## Calculated static permittivity, density and electronic permittivity of crystals that contain germanium

We calculate the static permittivity, density and electronic permittivity of 6 crystals that contain germanium with PBEsol, using the unnamed code, and collect the results in the table below.

```
crystal    structure  static relative permittivity  density (g/cm³)  electronic relative permittivity
Mg2SiGeN4       P2_1                          9.05              3.8                               4.7
Ge3SnO8           C2                          6.21              4.2                               3.2
HfGeO4        Pmn2_1                         20.25              8.0                               4.8
GeSiC2          P3m1                         10.85              4.7                               7.6
Si2GeN4         Imma                         14.17              5.0                               5.8
GeSnSeS3          P1                         10.25              3.8                               6.5
```

Crystals with a higher density tend to have a higher static permittivity as well, although the trend is not strict. Compared with GeSnSeS3, Ge3SnO8 has a higher density (4.2 g/cm³ against 3.8 g/cm³) but a lower static permittivity (6.21 against 10.25), contrary to the trend.